This table holds maximum atomic spin moment and work function for 9 films with (11-20) faces. The values come from LDA calculations run in CP2K 2026.2. Structural relaxation was done beforehand, with PBEsol.

| crystal | crystal structure | film | max. spin moment of an atom (μB) | work function (eV) |
|---|---|---|---|---|
| Ti3V10Cr2C10(11-20) | – | 7 Å, Cr at the surface | 1.00 | 4.2 |
| CrTe(11-20) | NiAs type | 8.1 Å | 4.08 | 4.3 |
| MnCrTe2(11-20) | P-3m1 | 8.2 Å | 4.22 | 4.4 |
| ZnCrTe2(11-20) | R-3m | 5.9 Å | 4.32 | 4.5 |
| CrMo3C2N2(11-20) | P-3m1 | 4.2 Å | 0.55 | 4.5 |
| Fe3Ge2(11-20) | P-6m2 | 3.9 Å | 2.36 | 4.6 |
| CrSb(11-20) | NiAs type | 7.9 Å | 3.70 | 4.6 |
| MnSiSb2(11-20) | P3m1 | 8.1 Å | 3.64 | 4.8 |
| CrCuS2(11-20) | R3m | 3.5 Å | 3.15 | 4.9 |

Of all entries, ZnCrTe2(11-20) has the largest maximum atomic spin moment (4.32 μB) and CrMo3C2N2(11-20) the smallest maximum atomic spin moment (0.55 μB). The work functions do not follow the maximum atomic spin moments in any recognisable pattern. A mean maximum atomic spin moment of 4.21 μB holds for the 3 crystals that contain tellurium, compared with 2.40 μB for the others.